Calculated formation energies for a set of crystals that contain tantalum

The following table reports calculated values of the formation energies for 10 crystals that contain tantalum, obtained at the LDA level in VASP 6.6.1. Unlike the other entries, the mean atomic mass is taken from the formula rather than from the calculations.

```
crystal,mean atomic mass (u),formation energy (eV/atom)
TaAlO4 (P-4m2),45,-3.165
Ba2TaBiO6 (I4/m),76,-2.901
Ta2NbRuO8 (Cmm2),57,-2.727
K2Li8TaNbO10 (P1),26,-2.587
Na3TaSb2O9 (P-3m1),42,-2.237
TaWS4 (P-6m2),82,-1.108
TaVC2 (R-3m),64,-0.561
HfTiTa2Si4 (Pmm2),88,-0.410
Ta3Al5W2 (P4/mmm),105,-0.082
Ta3Nb2 (C2/m),146,-0.004
```

The data suggest that the mean atomic mass is generally higher in crystals whose formation energy is higher. One pair that goes against it is Na3TaSb2O9 and Ba2TaBiO6. Although Na3TaSb2O9 has the higher formation energy, -2.237 eV/atom compared with -2.901 eV/atom, its mean atomic mass of 42 u is lower than the 76 u of Ba2TaBiO6. A similar exception appears for K2Li8TaNbO10 and TaAlO4. Here K2Li8TaNbO10 shows the higher formation energy (-2.587 eV/atom versus -3.165 eV/atom), and yet the mean atomic mass of K2Li8TaNbO10, 26 u, is lower than the 45 u obtained for TaAlO4. TaAlO4 has the lowest formation energy in the table, -3.165 eV/atom, whereas that of Ta3Nb2, -0.004 eV/atom, is the highest. Averaged over the 5 crystals that contain oxygen, the formation energy is -2.723 eV/atom, while the other crystals average -0.433 eV/atom.